Band gap and shortest interatomic distance for a set of crystals that contain oxygen

Below are 10 crystals that contain oxygen with their band gap and shortest interatomic distance, as calculated using the unnamed plane-wave code with PBEsol.

| crystal | structure | band gap (eV) | shortest distance (Å) |
|---|---|---|---|
| Tl2O | antifluorite | 0.00 | 2.79 |
| LaCuSeO | P4/nmm | 1.42 | 2.36 |
| SnPbO3 | cubic perovskite | 1.41 | 2.04 |
| TaTlO3 | cubic perovskite | 0.61 | 2.02 |
| FeSbO4 | Cmmm | 1.10 | 1.96 |
| MgInGaO4 | R3m | 2.07 | 1.93 |
| Sr2CrOsO6 | R-3 | 0.17 | 1.93 |
| Ta3O7F | Cmmm | 2.27 | 1.92 |
| TiO2 | P2_1/c | 2.25 | 1.87 |
| BaZnBO3F | P-6 | 3.72 | 1.38 |

By and large, band gap decreases as shortest interatomic distance increases across these crystals. Compare LaCuSeO with Sr2CrOsO6. The shortest interatomic distance of LaCuSeO is larger (2.36 Å against 1.93 Å), yet its band gap (1.42 eV) is larger than that of Sr2CrOsO6 (0.17 eV). For Sr2CrOsO6 and Ta3O7F, shortest interatomic distance is almost identical at 1.93 Å and 1.92 Å, whereas band gap differs clearly, at 0.17 eV and 2.27 eV.